The table gives calculated values of the lattice parameter c, elastic constant C44 and elastic constant C33 for 9 crystals of space group P4_2/mnm. The calculations were done in UPET 0.3.1 with PET-MAD-S 1.6. The column with the mean atomic mass follows from the formula alone and is not a calculated result.

```
crystal  mean atomic mass (u)  c (Å)  C44 (GPa)  C33 (GPa)
ZnO                        41  3.254       32.9     245.53
HfO2                       70  3.230      109.2     461.34
ZrO2                       41  3.256       95.2     445.37
MgO                        20  3.271       46.5     214.84
CdO                        64  3.638       12.4     160.36
GeO2                       35  2.870      155.0     560.18
SiO2                       20  2.666      256.1     723.10
Zn2C                       48  3.322       87.7     282.36
TiO2                       27  2.952      121.5     480.05
```

- SiO2 has the highest elastic constant C44 in the table (256.1 GPa), while the lowest elastic constant C44 belongs to CdO (12.4 GPa).
- Crystals with a higher elastic constant C33 mostly have a higher elastic constant C44 as well, although this is a tendency and not a strict rule.
- ZnO and MgO go against this tendency. ZnO has the higher elastic constant C33 of the two (245.53 GPa against 214.84 GPa), but its elastic constant C44 (32.9 GPa) is lower than that of MgO (46.5 GPa).